Band gap and density of crystals that contain indium, calculated values

Using GPAW at the PBE+D3 level, I obtained the band gap and density of 7 crystals that contain indium, as listed below.

```
crystal     structure  band gap (eV)  density (g/cm³)
Li2InPb       Heusler            0.0            6.896
AlIn3N4          P3m1            0.2            6.174
InTe              R3m            0.2            5.601
AlGa2InAs4         Pm            0.4            4.904
InP          wurtzite            0.6            4.700
GaIn3P4         P-4m2            0.7            4.563
AlGaInP3         P3m1            0.8            3.769
```

I find the highest density for Li2InPb (6.896 g/cm³) and the lowest for AlGaInP3 (3.769 g/cm³). In most cases, the crystal with the larger band gap has the lower density. The mean density is 4.344 g/cm³ among the 3 crystals that contain phosphorus and 5.894 g/cm³ among the others.